Calculated lattice parameter a, formation energy and band gap for crystals of space group P31m that contain nitrogen

Calculated lattice parameter a, formation energy and band gap for 17 crystals of space group P31m that contain nitrogen. Method LDA, program CP2K 2026.2. The mean atomic mass column comes from the formula, not from the calculations.

```
crystal,a (Å),formation energy (eV/atom),mean atomic mass (u),band gap (eV)
Al2GaB3N6,4.90,-1.1620,20.0,3.996
Al2InB3N6,5.01,-0.9344,23.8,3.209
Al5GaN6,5.36,-1.6204,24.1,4.081
AlGa5N6,5.46,-0.9692,38.3,2.372
ScAl5N6,5.47,-1.8019,22.0,3.840
Al3Ga2InN6,5.51,-1.1563,34.9,2.287
Al3GaIn2N6,5.60,-1.0153,38.7,1.650
Al2GaIn9N12,5.91,-0.4395,55.2,0.244
Al6AsP2N3,5.98,-0.8011,28.4,0.000
Al6As2PN3,6.02,-0.7434,32.1,0.000
Al2Ga3InP3N3,6.07,-0.5701,42.7,0.000
Al2Ga3InAs3N3,6.17,-0.4436,53.7,0.000
Sc5AlN6,6.23,-2.1136,28.0,0.508
Al6As3PN2,6.28,-0.6769,37.1,0.000
Al2Ga3InSb3N3,6.31,-0.2645,65.4,0.000
Al6As3P2N,6.52,-0.6400,38.6,0.818
In6As5N,7.15,-0.1557,89.8,0.000
```

Where the band gap is larger, the lattice parameter a is mostly smaller. Exception: Al6As3P2N has the larger band gap (0.818 eV vs 0.000 eV for Al6AsP2N3), but its lattice parameter a is larger (6.52 Å vs 5.98 Å). Down the group, lattice parameter a rises at each step: Al2Ga3InP3N3 6.07 Å, Al2Ga3InAs3N3 6.17 Å, Al2Ga3InSb3N3 6.31 Å.